# Computed density of states near the Fermi level, degree of spin polarisation near the Fermi level and net spin moment per atom, crystals of three elements

The table gives density of states near the Fermi level, degree of spin polarisation near the Fermi level and net spin moment per atom for 8 crystals of three elements, calculated with v2-sregTM in VASP 6.6.1. The structures used here were relaxed in advance at the r2SCAN level.

\begin{tabular}{lrrrr}
\hline
crystal & structure & DOS within 0.2 eV of the Fermi level (states/eV per atom) & degree of spin polarisation (\%) & net moment per atom (μB) \\
\hline
Mn4In5Ni & P4/mmm & 0.7 & 44 & 1.36 \\
Mn4Ga5Ni & P4/mmm & 0.5 & 20 & 1.02 \\
V2Zn5Pt & C222 & 0.6 & 33 & 0.39 \\
Mn4Al5Ni & P4/mmm & 0.5 & 28 & 0.96 \\
V2Zn5Al & C222 & 0.5 & 71 & 0.62 \\
V2Zn5In & C222 & 0.4 & 87 & 0.62 \\
TiAlCu2 & P4/mmm & 0.5 & 12 & 0.21 \\
TiGaO3 & R3c & 0.6 & 100 & 0.20 \\
\hline
\end{tabular}

- The smallest net spin moment per atom is that of TiGaO3, 0.20 μB. The largest is that of Mn4In5Ni, 1.36 μB.
- The degree of spin polarisation near the Fermi level and the net spin moment per atom appear unrelated across this table.
- Among the crystals, the 3 that contain nickel average 1.11 μB in net spin moment per atom. The others average 0.41 μB.
- In the series Mn4Al5Ni 0.96 μB, Mn4Ga5Ni 1.02 μB, Mn4In5Ni 1.36 μB, one element moves down a group and the net spin moment per atom rises at each step.